The table below lists the calculated Poisson's ratio, longitudinal speed of sound and electronic permittivity of 9 crystals that contain germanium, obtained with PBE in VASP. Calculations of this kind do not tell us whether all of these crystals can actually be made, and some of them exist only on paper.

```
crystal	Poisson's ratio	longitudinal speed of sound (km/s)	electronic relative permittivity
CsRbGeF6 (F-43m)	0.321	2.5	1.98
NaSiGeN3 (Cm)	0.250	8.5	4.60
Zr2GeO6 (C2)	-0.006	2.7	2.84
Ge3N4 (Fd-3m)	0.201	8.2	7.08
KAgGeF6 (F-43m)	0.382	3.8	2.21
SiGe2SnO8 (Pmmm)	0.261	8.0	4.38
HfGeO4 (Cmmm)	0.274	6.8	4.71
Ge2SnO6 (C2)	0.258	3.5	3.29
HfGeO4 (P2_1/c)	0.277	6.7	4.76
```

There is a general trend for the electronic permittivity to be higher where the longitudinal speed of sound is higher. Still, there are departures from the trend, such as NaSiGeN3 and HfGeO4 (P2_1/c). Here NaSiGeN3 has the higher longitudinal speed of sound, at 8.5 km/s against 6.7 km/s, while its electronic permittivity is lower, at 4.60 against 4.76. Of all entries, Ge3N4 shows the highest electronic permittivity, 7.08, and CsRbGeF6 the lowest, 1.98.